Calculated electron affinity and minimum direct gap of films with (110) faces that contain tellurium

Listed are 6 films with (110) faces that contain tellurium with their electron affinity and minimum direct gap, as calculated by HSEsol in VASP 6.6.1. Prior to these calculations, the structures had been relaxed with PBEsol.

```
crystal,crystal structure,film,electron affinity (eV),minimum direct gap (eV)
BaTe(110),rock salt,4.9 Å,1.901,3.1
SrTe(110),rock salt,7.0 Å,2.613,1.7
InTe(110),C2/m,8.3 Å,4.730,1.3
Zn5Te2S3(110),–,"10 Å, Te at the surface",3.162,2.2
HgTe(110),zinc blende,13.8 Å,4.479,0.8
Hg2TeSe(110),Pmc2_1,3.9 Å,4.079,1.6
```

For InTe(110), an electron affinity of 4.730 eV is obtained, the largest in the table. The smallest, 1.901 eV, is obtained for BaTe(110). On the whole, the electron affinity is smaller where the minimum direct gap is larger, although the tendency is not strict. The tendency does not hold for InTe(110) compared with HgTe(110). With minimum direct gap values of 1.3 eV and 0.8 eV, their electron affinities are 4.730 eV and 4.479 eV, so the electron affinity of InTe(110) is larger.